# Computed volume per atom and density in crystals of four elements

For 6 crystals of four elements, the volume per atom and density were calculated with PBE in CP2K, and the results are collected in the table.

\begin{tabular}{lrrr}
\hline
crystal & structure & volume per atom (Å³) & density (g/cm³) \\
\hline
HfNb2VN4 & P2/m & 10.52 & 9.3 \\
HfSi2GeO8 & C222 & 10.70 & 5.6 \\
Mg2HfGeO6 & R3 & 11.03 & 6.0 \\
InCuW2O8 & C2/c & 12.04 & 7.7 \\
B6Sb2P3N & P3m1 & 13.11 & 4.4 \\
HfTi7Si7Ge & Pm & 15.44 & 5.3 \\
\hline
\end{tabular}

- The volume per atom ranges from 10.52 Å³ for HfNb2VN4 to 15.44 Å³ for HfTi7Si7Ge.
- There is a tendency for the density to be lower where the volume per atom is larger.
- The trend does not hold everywhere. Compared with HfSi2GeO8, InCuW2O8 has a larger volume per atom (12.04 Å³ against 10.70 Å³), but its density is higher (7.7 g/cm³ against 5.6 g/cm³).
- Although InCuW2O8 has the larger volume per atom, it is the denser of the two because its atoms are heavier on average, at 56.2 u against 36.3 u for HfSi2GeO8. Density is the mean atomic mass divided by the volume per atom, so this difference accounts for the result.
- Although their volume per atom is almost identical, at 10.52 Å³ for HfNb2VN4 and 10.70 Å³ for HfSi2GeO8, the two differ clearly in density, with 9.3 g/cm³ and 5.6 g/cm³.
- The 3 crystals that contain oxygen have a mean volume per atom of 11.26 Å³, compared with 13.02 Å³ for the others.